Ionisation energy, electron affinity and band gap in films with (100) faces

Calculations with PBEsol in Quantum ESPRESSO gave the ionisation energy, electron affinity and band gap of 15 films with (100) faces. The table shows the results. A separate relaxation with PBE gave the crystal structures used here.

```
crystal	crystal structure	film	ionisation energy (eV)	electron affinity (eV)	band gap (eV)
SnSiO4(100)	–	9 Å, O at the surface	7.42	5.601	1.817
RbAlF4(100)	P4/mbm	10.4 Å	7.41	1.467	5.947
AlNO4(100)	I-4	9.2 Å	7.35	4.599	2.747
ZrO2(100)	Pca2_1	13.3 Å	7.25	3.654	3.593
ZrTiO4(100)	I-4m2	3.9 Å	7.24	3.696	3.540
Zr2Ti2SeO7(100)	–	8 Å, Se at the surface	7.01	4.547	2.468
SiO2(100)	I4_1/amd	5.3 Å	6.93	3.005	3.921
Al3InO6(100)	–	12 Å, In at the surface	6.61	3.600	3.005
Hf2SeO3(100)	–	10 Å, Se at the surface	5.71	4.809	0.905
YTaO4(100)	I-4m2	6.0 Å	5.67	3.945	1.724
SrCdGeTe4(100)	–	13 Å, Te at the surface	5.43	4.853	0.578
Al5SbAsP3(100)	–	8 Å, Sb at the surface	5.43	4.271	1.157
AlIn2As3(100)	I-4m2	8.5 Å	5.02	4.072	0.944
SnPbSe2(100)	P4/nmm	8.7 Å	4.51	3.722	0.788
HfNF(100)	Pmn2_1	8.3 Å	4.38	2.436	1.942
```

Of all crystals here, RbAlF4(100) has the largest band gap, with 5.947 eV. At the other end is SrCdGeTe4(100), with 0.578 eV. Crystals with a higher ionisation energy mostly have a larger band gap as well. SnSiO4(100) and SiO2(100) go against this trend. SnSiO4(100) has the higher ionisation energy of the two, 7.42 eV against 6.93 eV. Yet its band gap is smaller: 1.817 eV against 3.921 eV. Hf2SeO3(100) and HfNF(100) also break the trend. Hf2SeO3(100) has the higher ionisation energy, 5.71 eV compared with 4.38 eV. But its band gap, 0.905 eV, is smaller than the 1.942 eV of HfNF(100). Compare SnSiO4(100) and RbAlF4(100). Their ionisation energy is almost equal, at 7.42 eV and 7.41 eV. Their band gap differs, at 1.817 eV and 5.947 eV.